The elastic constant C12, Young's modulus and density of 13 crystals of space group P4/mmm were computed with PBEsol in the unnamed code. The table collects the results. The mean atomic mass needs no calculation. It follows from the formula.

```
crystal	C12 (GPa)	Young's modulus (GPa)	mean atomic mass (u)	density (g/cm³)
TaCo2Ir	253	421.0	122.8	16.07
NbMo5	166	303.8	95.4	10.13
Ta2WMo3	165	300.2	138.9	14.37
HfTiPb2O6	137	239.7	73.7	9.37
HfTiB2	186	230.3	62.0	8.17
ZrAl6W	124	223.6	54.6	5.70
Al6Cu3PtRu2	129	187.5	62.5	7.83
Pt4SiGe	216	175.9	146.8	15.36
HfZn2Ge	88	153.3	95.5	10.04
Sr3MgO4	62	151.2	43.9	4.75
LuBi2ClO4	102	106.9	86.5	8.95
CaGe3Se2S2	14	101.5	60.0	4.66
SrIn2Ag	33	52.2	106.3	7.17
```

Of all entries, TaCo2Ir has the highest elastic constant C12 (253 GPa). CaGe3Se2S2 has the lowest (14 GPa). In general, a higher elastic constant C12 goes with a higher Young's modulus, with some exceptions. The tendency does not hold for Pt4SiGe and HfTiPb2O6. Although the elastic constant C12 of Pt4SiGe is higher (216 GPa against 137 GPa), its Young's modulus is lower (175.9 GPa against 239.7 GPa). HfTiB2 and Ta2WMo3 likewise depart from the trend. Of the two, HfTiB2 has the higher elastic constant C12 (186 GPa and 165 GPa). The Young's modulus of HfTiB2 (230.3 GPa) is nonetheless lower than that of Ta2WMo3 (300.2 GPa).